For 8 crystals of space group Pm, the table gives the density, density of states near the Fermi level and volume per atom as calculated with PBEsol in VASP.

```
crystal      density (g/cm³)  DOS within 0.2 eV of the Fermi level (states/eV per atom)  volume per atom (Å³)
TaWMo6                 12.47                                                       0.55                  15.7
Cu3Ag2PdSn2             9.98                                                       0.29                  15.6
TaSi3Ge2C2              5.87                                                       0.29                  15.4
Ni3RuGe4                8.73                                                       0.29                  13.5
Al5Co2Cu                5.07                                                       0.38                  13.0
Ti2Co3PtSi2             8.64                                                       0.79                  12.6
Al3CoNi3Pt              8.94                                                       0.59                  11.9
Co6NiPd                 9.80                                                       1.11                  11.0
```

As a tendency, the density of states near the Fermi level is lower in those crystals whose volume per atom is larger. TaWMo6 and Ni3RuGe4 go against this tendency: TaWMo6 has the larger volume per atom of the two (15.7 Å³ against 13.5 Å³), yet its density of states near the Fermi level, 0.55 states/eV per atom, is higher than that of Ni3RuGe4, 0.29 states/eV per atom. A mean density of states near the Fermi level of 0.72 states/eV per atom is found for the 4 crystals that contain cobalt, compared with 0.35 states/eV per atom for the rest.